# Calculated Poisson's ratio, bulk modulus and longitudinal speed of sound of crystals of three elements

Values of Poisson's ratio, bulk modulus and longitudinal speed of sound are given for 14 crystals of three elements. All were obtained from PBEsol calculations performed with the unnamed code.

```
crystal   structure  Poisson's ratio  bulk modulus (GPa)  longitudinal speed of sound (km/s)
Ta3NbC4        Cmmm            0.228               338.7                                 7.0
Ta5V3N8        Amm2            0.240               353.8                                 7.2
CdBi2O6      Pmn2_1            0.269                94.5                                 4.5
GaCo3Ge2     P6/mmm            0.273               174.2                                 6.1
HfTiGe2       P-6m2            0.295               126.5                                 4.8
CsRb3F4       Pm-3m            0.296                27.8                                 3.3
NiPt3Si4         Pm            0.316               194.0                                 5.2
YSc2F9         Cmmm            0.318                88.6                                 7.1
CoRuSi2      P4/mmm            0.343               254.7                                 6.9
TaGaN2         P3m1            0.344               198.1                                 5.5
CuAg2Ru        P3m1            0.353               169.8                                 4.7
Cd6TeSe5       P3m1            0.382                49.3                                 3.4
NbMoSi         P3m1            0.385               181.2                                 5.7
TaCu3S4       I-42m            0.402                92.5                                 4.6
```

- The longitudinal speed of sound is highest for Ta5V3N8, at 7.2 km/s, and lowest for CsRb3F4, at 3.3 km/s.
- In general, the longitudinal speed of sound is higher where the bulk modulus is higher.
- Although NiPt3Si4 has a higher bulk modulus than YSc2F9 (194.0 GPa and 88.6 GPa), its longitudinal speed of sound of 5.2 km/s is lower than the 7.1 km/s of YSc2F9.